### Calculated volume per atom, elastic constant C11 and elastic constant C12 for crystals of three elements

We ran PET-OMat-S calculations in UPET for 16 crystals of three elements. The table shows the resulting volume per atom, elastic constant C11 and elastic constant C12.

| crystal | structure | volume per atom (Å³) | C11 (GPa) | C12 (GPa) |
|---|---|---|---|---|
| LaInGe | P-6m2 | 26.7 | 85.85 | 61 |
| CdSnP2 | I-42d | 26.2 | 80.78 | 41 |
| CuHg2Sn | Heusler | 22.4 | 39.56 | 50 |
| TbNiSb | half-Heusler | 21.5 | 198.54 | 43 |
| CaAg3Pt2 | P6/mmm | 19.9 | 142.38 | 72 |
| NiPtSn2 | P-3m1 | 19.1 | 152.65 | 103 |
| Ta2NbP3 | P-6 | 18.0 | 180.23 | 154 |
| Mg2CuGe | F-43m | 17.4 | 39.60 | 69 |
| Ge4SnC3 | P3m1 | 16.1 | 166.62 | 48 |
| Ti3Al2Mo3 | R32 | 15.8 | 229.37 | 106 |
| GaCu2Ag | F-43m | 14.2 | 105.39 | 107 |
| Fe2Co3Pd3 | P4mm | 12.9 | 186.49 | 99 |
| FeNi2Pd | P4/mmm | 12.3 | 238.34 | 132 |
| Co2NiIr | P4/mmm | 11.9 | 343.04 | 35 |
| TiPtN2 | R-3m | 10.6 | 283.79 | 243 |
| FePdB2 | I-4m2 | 9.3 | 305.85 | 157 |

The volume per atom is largest for LaInGe (26.7 Å³) and smallest for FePdB2 (9.3 Å³). As a rule, a higher elastic constant C11 comes with a smaller volume per atom. There may be exceptions. Compare TbNiSb (elastic constant C11 198.54 GPa, volume per atom 21.5 Å³) with GaCu2Ag (elastic constant C11 105.39 GPa, volume per atom 14.2 Å³). TbNiSb has the higher elastic constant C11, yet the larger volume per atom. 3 crystals in the table contain iron. Their mean volume per atom is 11.5 Å³. For the others, the mean is 18.4 Å³.